For 11 films with (100) faces, the work function, surface energy and mean nearest-neighbour distance were calculated in GPAW at the LDA level and are listed below.

| crystal | crystal structure | film | work function (eV) | surface energy (J/m²) | mean nearest-neighbour distance (Å) |
|---|---|---|---|---|---|
| K2NiAs2(100) | Cmcm | 12.8 Å | 2.8 | 0.39 | 2.645 |
| HfSi(100) | Pnma | 6.8 Å | 3.2 | 2.77 | 2.505 |
| LaGa3Pd(100) | I-4m2 | 8.5 Å | 3.9 | 1.29 | 2.592 |
| SrAg2Sn2(100) | I4/mmm | 6.9 Å | 4.2 | 0.94 | 2.817 |
| CaBe2Ge2(100) | P4/nmm | 5.9 Å | 4.4 | 1.19 | 2.436 |
| Ga3Ru(100) | P4_2/mnm | 12.8 Å | 4.5 | 2.24 | 2.420 |
| HfTaSi4(100) | Pmma | 5.4 Å | 4.7 | 1.75 | 2.492 |
| NiPtGe2(100) | Pmn2_1 | 5.3 Å | 4.8 | 1.63 | 2.346 |
| NiGe(100) | Pnma | 7.9 Å | 4.9 | 2.20 | 2.322 |
| W3Si4Ge2(100) | C2/m | 11.8 Å | 4.9 | 2.60 | 2.509 |
| NiAs2(100) | Pnnm | 9.3 Å | 5.0 | 1.61 | 2.261 |

Where mean nearest-neighbour distance is larger, work function is usually smaller. One exception: W3Si4Ge2(100) has the larger mean nearest-neighbour distance (2.509 Å against 2.420 Å for Ga3Ru(100)), yet its work function (4.9 eV) is larger than that of Ga3Ru(100) (4.5 eV).